The table lists the calculated mean nearest-neighbour distance, maximum zone-centre phonon frequency without LO shift, minimum optical phonon frequency and formation energy of 12 crystals that contain silicon. All values were obtained with SevenNet-l3i5 in SevenNet 0.13.0.

<table>
<tr><th>crystal</th><th>mean nearest-neighbour distance (Å)</th><th>max. phonon at Γ, no LO shift (cm⁻¹)</th><th>min. optical phonon at Γ (cm⁻¹)</th><th>formation energy (eV/atom)</th></tr>
<tr><td>Si3CO8 (P3m1)</td><td>1.505</td><td>1335.33</td><td>-208.8</td><td>-2.190</td></tr>
<tr><td>SiGePbO6 (P2)</td><td>1.718</td><td>1049.18</td><td>-108.5</td><td>-1.577</td></tr>
<tr><td>Y4SiO8 (C2/m)</td><td>2.047</td><td>909.50</td><td>-414.3</td><td>-3.175</td></tr>
<tr><td>Mo3SiC2 (P6_3/mmc)</td><td>2.220</td><td>494.45</td><td>42.3</td><td>-0.118</td></tr>
<tr><td>VCoSi4 (R-3m)</td><td>2.356</td><td>446.20</td><td>190.7</td><td>-0.380</td></tr>
<tr><td>Si9Sn (I-4m2)</td><td>2.399</td><td>444.09</td><td>76.1</td><td>0.071</td></tr>
<tr><td>VSiGe (Fdd2)</td><td>2.534</td><td>399.59</td><td>129.4</td><td>-0.298</td></tr>
<tr><td>Ni3IrSi4 (Pm)</td><td>2.318</td><td>379.63</td><td>106.4</td><td>-0.561</td></tr>
<tr><td>PtSi (Pnma)</td><td>2.465</td><td>362.36</td><td>-42.7</td><td>-0.679</td></tr>
<tr><td>IrRuSiGe (P4mm)</td><td>2.549</td><td>330.09</td><td>-39.1</td><td>-0.354</td></tr>
<tr><td>SrHg2Si2 (Imm2)</td><td>2.676</td><td>305.11</td><td>-55.8</td><td>-0.147</td></tr>
<tr><td>Al2Si (CdI2 type)</td><td>2.772</td><td>282.54</td><td>75.3</td><td>0.117</td></tr>
</table>

Ordering the crystals by formation energy shows that the mean nearest-neighbour distance is generally larger where the formation energy is higher. The tendency does not hold for Mo3SiC2 compared with PtSi. Although the formation energy of Mo3SiC2 is higher, at -0.118 eV/atom against -0.679 eV/atom, its mean nearest-neighbour distance of 2.220 Å is smaller than the 2.465 Å of PtSi.

Likewise, Si9Sn has a higher formation energy than IrRuSiGe (0.071 eV/atom against -0.354 eV/atom) and still shows a smaller mean nearest-neighbour distance (2.399 Å against 2.549 Å). The formation energy is highest for Al2Si, at 0.117 eV/atom, and lowest for Y4SiO8, at -3.175 eV/atom. A mean formation energy of -2.314 eV/atom is found for the 3 crystals that contain oxygen, compared with -0.261 eV/atom for the rest.

Phonon frequencies below zero in this table are imaginary frequencies written with a negative sign. They indicate that this form of the structure is not stable.